Gap between filled and empty levels and maximum shift of a host atom of point defects in crystals that contain mercury

The table below lists the gap between filled and empty levels and maximum shift of a host atom of 6 point defects in crystals that contain mercury, all calculated with PBE+D3(BJ) in VASP.

```
crystal      crystal structure                                                      defect  gap between filled and empty levels (eV)  max. shift of a host atom (Å)
CdHgI4                   P-4m2                         Hg-on-Cd antisite, cell of 24 atoms                                     1.335                           0.03
CdHg3I3Br5                Pmm2  Cd-on-Hg antisite (next to 2 Br and 2 I), cell of 24 atoms                                     1.275                           0.05
Hg2SiO4                   Fddd                                 O vacancy, cell of 27 atoms                                     1.567                           0.71
HgO                     P3_121                           Hg interstitial, cell of 25 atoms                                     0.041                           1.39
MgHgI4                  P2_1/m                          I-on-Hg antisite, cell of 24 atoms                                     0.000                           0.92
Cd2Hg2I5Cl3               Pmm2                            I interstitial, cell of 25 atoms                                     0.000                           1.97
```

Of the crystals in the table, the I interstitial in Cd2Hg2I5Cl3 had the largest maximum shift of a host atom, at 1.97 Å, and the Hg-on-Cd antisite in CdHgI4 the smallest maximum shift of a host atom, at 0.03 Å. A larger gap between filled and empty levels tended to go with a smaller maximum shift of a host atom in this set. Against this tendency, the O vacancy in Hg2SiO4 had a larger gap between filled and empty levels than the Hg-on-Cd antisite in CdHgI4 (1.567 eV against 1.335 eV) but a maximum shift of a host atom that was larger (0.71 Å against 0.03 Å).